Crystals of space group P6_3mc and their calculated elastic constant C33, mean nearest-neighbour distance and elastic constant C13

These 6 crystals of space group P6_3mc are listed with their elastic constant C33, mean nearest-neighbour distance and elastic constant C13, which we calculated with r2SCAN+rVV10 in VASP 6.6.1.

```
crystal  C33 (GPa)  mean nearest-neighbour distance (Å)  C13 (GPa)
PbSe          21.9                                2.805         16
SnSe          28.4                                2.734         13
PbS2          29.2                                2.687         18
PtS2          33.8                                2.388         22
ZrS2          34.9                                2.566         10
TiS2          42.3                                2.420         10
```

PbSe has the largest mean nearest-neighbour distance in the table, 2.805 Å, while PtS2 has the smallest, 2.388 Å. Mean nearest-neighbour distance and elastic constant C33 roughly move against each other: where the mean nearest-neighbour distance is larger, the elastic constant C33 is mostly lower. Take ZrS2 and PtS2: the mean nearest-neighbour distance is larger for ZrS2 (2.566 Å against 2.388 Å), but the elastic constant C33 is higher (34.9 GPa against 33.8 GPa).